## Calculated elastic constant C12 and formation energy of crystals that contain aluminium

The table collects PET-OMat-S results from UPET for the elastic constant C12 and formation energy of 9 crystals that contain aluminium.

| crystal | structure | C12 (GPa) | formation energy (eV/atom) |
|---|---|---|---|
| NbAl2Ru | I-4m2 | 179.16 | −0.350 |
| Al8Pt5Ru3 | Pm-3m | 173.90 | −0.900 |
| AlNiCu2 | F-43m | 149.33 | −0.269 |
| AlCu2Mo | P4/mmm | 121.57 | −0.003 |
| Al4GaCu5 | P4/mmm | 109.44 | −0.125 |
| LuAlN2 | P4/mmm | 62.14 | −1.282 |
| MgAl4 | R-3m | 46.41 | 0.025 |
| Al2CuAsSe2 | I-4m2 | 29.57 | −0.567 |
| AlGa2AsP2 | I-4m2 | 26.19 | −0.453 |

Knowing the formation energy of a crystal here says little about its elastic constant C12. The highest elastic constant C12 belongs to NbAl2Ru, with 179.16 GPa. At the other end, the elastic constant C12 of AlGa2AsP2 is lowest, with 26.19 GPa.